**Crystals that contain lead: density and volume per atom**

We calculated density and volume per atom for 6 crystals that contain lead. The method was HSEsol. The program was VASP. The results are listed below. The mean atomic mass is not a result of the calculations. It follows from the formula.

| crystal | structure | mean atomic mass (u) | density (g/cm³) | volume per atom (Å³) |
|---|---|---|---|---|
| Cd2SnPbP4 | I-4 | 84.3 | 5.51 | 25.4 |
| Pb2SeS | P-4m2 | 131.4 | 5.92 | 36.8 |
| Sn2PbS3 | P-3m1 | 90.1 | 6.17 | 24.2 |
| HgPbSeS | P3m1 | 129.7 | 6.94 | 31.0 |
| Sn2PbSe3 | P-3m1 | 113.6 | 7.03 | 26.8 |
| Sn2PbTe3 | P-3m1 | 137.9 | 7.22 | 31.7 |

The volume per atom ranges from 24.2 Å³ for Sn2PbS3 to 36.8 Å³ for Pb2SeS. The volumes per atom mostly follow the mean atomic masses. A crystal with a higher mean atomic mass usually has a larger volume per atom.

Sn2PbS3 and Cd2SnPbP4 run against this tendency. The mean atomic mass of Sn2PbS3 is higher, at 90.1 u against 84.3 u. Yet its volume per atom is smaller, at 24.2 Å³ against 25.4 Å³. The 3 crystals that contain selenium have a mean volume per atom of 31.5 Å³. The others have a mean of 27.1 Å³.